For 11 crystals of three elements, I computed the density, band gap and volume per atom with VASP 6.6.1 at the PBE+D3(BJ) level, and the results are collected in the following table. The mean atomic mass follows directly from the formula and does not depend on the calculations.

| crystal | density (g/cm³) | band gap (eV) | volume per atom (Å³) | mean atomic mass (u) |
|---|---|---|---|---|
| WMoTe4 (Cm) | 8.977 | 0.71 | 24.361 | 132 |
| PdPtS4 (P2/m) | 7.069 | 0.00 | 16.826 | 72 |
| Sc2SeS2 (P-3m1) | 2.861 | 1.11 | 27.052 | 47 |
| Ca3P2O8 (R-3m) | 3.464 | 5.64 | 11.438 | 24 |
| Ca2ZnCl6 (C2/m) | 2.619 | 4.39 | 25.238 | 40 |
| TaAlTe4 (P-6m2) | 7.678 | 0.00 | 25.891 | 120 |
| LiNbO2 (P3m1) | 5.625 | 0.00 | 9.730 | 33 |
| K3HI2 (P4/mmm) | 2.475 | 3.53 | 41.607 | 62 |
| PtW3S8 (P-6m2) | 7.857 | 0.00 | 17.665 | 84 |
| AlBP2 (R3m) | 2.640 | 0.45 | 15.684 | 25 |
| YAlO3 (R3m) | 4.325 | 2.00 | 12.585 | 33 |

The table shows a general trend of lower densities in crystals with larger band gaps. The tendency does not hold for WMoTe4 and LiNbO2. The band gap is 0.71 eV for WMoTe4 and 0.00 eV for LiNbO2, so it is larger for WMoTe4, whereas the density of WMoTe4 (8.977 g/cm³) is higher than that of LiNbO2 (5.625 g/cm³).